The table lists the density of states near the Fermi level and Fermi velocity of 14 crystals of two elements, as calculated with TPSS in VASP. Prior to these calculations, the structures were relaxed with PBEsol. The mean atomic mass is not a result of the calculations but follows from the chemical formula.

| crystal | structure | DOS within 0.2 eV of the Fermi level (states/eV per atom) | mean atomic mass (u) | mean Fermi velocity (×10⁵ m/s) |
|---|---|---|---|---|
| IrMo | Pmma | 0.67 | 144 | 5.794 |
| VAs | NiAs type | 0.64 | 63 | 2.262 |
| TaB2 | P6/mmm | 0.34 | 68 | 8.718 |
| CuPt | Pmmn | 0.77 | 129 | 3.655 |
| AlMo3 | R-3m | 0.82 | 79 | 4.291 |
| TaAl2 | P6/mmm | 0.64 | 78 | 4.019 |
| TaC2 | P6/mmm | 0.44 | 68 | 7.852 |
| WMo2 | Fmmm | 0.56 | 125 | 7.384 |
| NbN | zinc blende | 0.67 | 53 | 3.735 |
| WN | WC type | 0.50 | 99 | 7.284 |
| TaGa2 | P6/mmm | 0.49 | 107 | 4.578 |
| FePd | NiAs type | 0.77 | 81 | 3.768 |
| FeNi | WC type | 0.83 | 57 | 3.409 |
| AgMo | Pmma | 0.81 | 102 | 3.893 |

As a rule, crystals whose density of states near the Fermi level is higher have a lower Fermi velocity. One departure is seen for AlMo3, whose density of states near the Fermi level of 0.82 states/eV per atom is higher than the 0.64 states/eV per atom of VAs, while its Fermi velocity of 4.291 ×10⁵ m/s is higher than the 2.262 ×10⁵ m/s of VAs. A mean Fermi velocity of 6.292 ×10⁵ m/s is found for the 4 crystals that contain tantalum. The others average 4.548 ×10⁵ m/s. With 8.718 ×10⁵ m/s, the Fermi velocity of TaB2 is the highest in the table. That of VAs, 2.262 ×10⁵ m/s, is the lowest.